### Computed density of states near the Fermi level and defect formation energy for a set of point defects in crystals that contain silicon

Here we look at 11 point defects in crystals that contain silicon. For each of them the table gives the density of states near the Fermi level and defect formation energy, calculated with PBEsol in the unnamed plane-wave code.

| crystal | crystal structure | defect | DOS within 0.4 eV of the Fermi level (states/eV per atom) | defect formation energy (eV) |
|---|---|---|---|---|
| Hf2SiGeTe2 | P-4m2 | O interstitial, cell of 25 atoms | 0.198 | −2.328 |
| Si5GeSnC | Cm | Ge-on-C antisite, cell of 32 atoms | 0.162 | −1.316 |
| Si5Sn3 | P1 | Si-on-Sn antisite (next to 2 Si and 2 Sn), cell of 32 atoms | 0.148 | 0.079 |
| Si5Ge5SnC | Pm | Cu interstitial, cell of 25 atoms | 0.148 | 0.169 |
| Si2GeSnC2 | I-4m2 | Ge-on-Si antisite, cell of 30 atoms | 0.163 | 0.493 |
| Pt2SiGe | Pmc2_1 | Ge vacancy, cell of 31 atoms | 0.251 | 0.998 |
| Sc2AlSi2 | P4/mbm | B interstitial, cell of 31 atoms | 0.399 | 1.008 |
| HfTiSiGe | Pm | Ge vacancy (next to 3 Hf, 2 Si and 4 Ti), cell of 31 atoms | 0.496 | 2.466 |
| Ti2SiGe | P2_1/m | Ti vacancy (site 4 of 4), cell of 31 atoms | 0.489 | 2.621 |
| Co2NiSi6 | I4/mmm | Co vacancy, cell of 35 atoms | 0.222 | 2.755 |
| W2MoSi5Ge | Cm | Si vacancy (next to 1 Ge, 1 Mo, 4 Si and 4 W), cell of 26 atoms | 0.363 | 2.916 |

If we compare the defect formation energy with the density of states near the Fermi level, we see a general tendency for a higher defect formation energy to come with a higher density of states near the Fermi level. The tendency is not without exceptions. Compare the Cu interstitial in Si5Ge5SnC with the O interstitial in Hf2SiGeTe2: the defect formation energy of the Cu interstitial in Si5Ge5SnC, 0.169 eV, is higher than the −2.328 eV of the O interstitial in Hf2SiGeTe2, and yet the density of states near the Fermi level of the Cu interstitial in Si5Ge5SnC, 0.148 states/eV per atom, is lower than that of the O interstitial in Hf2SiGeTe2, 0.198 states/eV per atom. On average, the defect formation energy is −0.144 eV for the 4 crystals that contain tin and 1.491 eV for the rest.

Here we consider neutral defects only, and the energies assume that atoms are exchanged with the pure elements.